For 9 crystals of space group P-6m2 that contain iodine, the density of states near the Fermi level, density and lattice parameter a were calculated with PBE+D3(BJ) using GPAW 26.7.0, and the results are collected in the table below.

| crystal | DOS within 0.2 eV of the Fermi level (states/eV per atom) | density (g/cm³) | a (Å) |
|---|---|---|---|
| WPI | 0.554 | 9.61 | 3.34 |
| TaFeP2I2 | 0.611 | 7.40 | 3.45 |
| TaAsI | 0.532 | 9.42 | 3.55 |
| NbBi2SbI2 | 0.716 | 8.63 | 3.62 |
| VBi2SbI2 | 0.833 | 8.20 | 3.71 |
| VInP2I2 | 0.457 | 5.29 | 3.77 |
| VSbAs2I2 | 0.610 | 5.94 | 3.78 |
| TaSbAs2I2 | 0.746 | 6.97 | 3.88 |
| NbSbAs2I2 | 0.643 | 6.10 | 3.89 |

The largest lattice parameter a in the table belongs to NbSbAs2I2 (3.89 Å). The smallest lattice parameter a belongs to WPI (3.34 Å). Crystals with a larger lattice parameter a tend, on the whole, to have a lower density.

An exception is NbBi2SbI2 compared with TaFeP2I2: although the lattice parameter a of NbBi2SbI2 is larger (3.62 Å against 3.45 Å), its density is higher (8.63 g/cm³ against 7.40 g/cm³). Likewise, TaSbAs2I2 has a larger lattice parameter a than VInP2I2 (3.88 Å and 3.77 Å respectively), whereas its density, at 6.97 g/cm³, is higher than that of VInP2I2, at 5.29 g/cm³. Along the series VSbAs2I2 3.78 Å, NbSbAs2I2 3.89 Å, TaSbAs2I2 3.88 Å, in which a single element is replaced by the one below it in the same group, the lattice parameter a neither rises nor falls consistently. Among the crystals that contain antimony, 5 in all, the mean lattice parameter a comes to 3.78 Å, whereas the other entries give a mean of 3.53 Å.